**Computed lattice parameter c, transverse speed of sound and shear modulus in crystals of space group C222**

Here you find 8 crystals of space group C222 with their lattice parameter c, transverse speed of sound and shear modulus, all calculated with GFN1-xTB using tblite 0.8.0.

| crystal | c (Å) | transverse speed of sound (km/s) | shear modulus (GPa) |
|---|---|---|---|
| Al4GaInAs6 | 5.703 | 2.25 | 23.0 |
| Al2Ga3InAs6 | 5.726 | 2.19 | 23.6 |
| Si4GeSn | 5.732 | 3.18 | 35.8 |
| In3AsP2 | 6.003 | 2.07 | 21.0 |
| In6AsP5 | 5.990 | 2.23 | 23.6 |
| In3As2P | 6.042 | 1.78 | 16.7 |
| Al2Ga4As5P | 5.691 | 2.62 | 30.5 |
| Al5InP6 | 5.630 | 3.53 | 33.8 |

The transverse speed of sound ranges from 1.78 km/s for In3As2P up to 3.53 km/s for Al5InP6. As a rule, where the transverse speed of sound is higher, the shear modulus is higher too. Compare Al4GaInAs6 with Al2Ga3InAs6: with transverse speed of sound values of 2.25 km/s and 2.19 km/s, the transverse speed of sound of Al4GaInAs6 is higher. Its shear modulus, however, is lower, at 23.0 GPa against 23.6 GPa.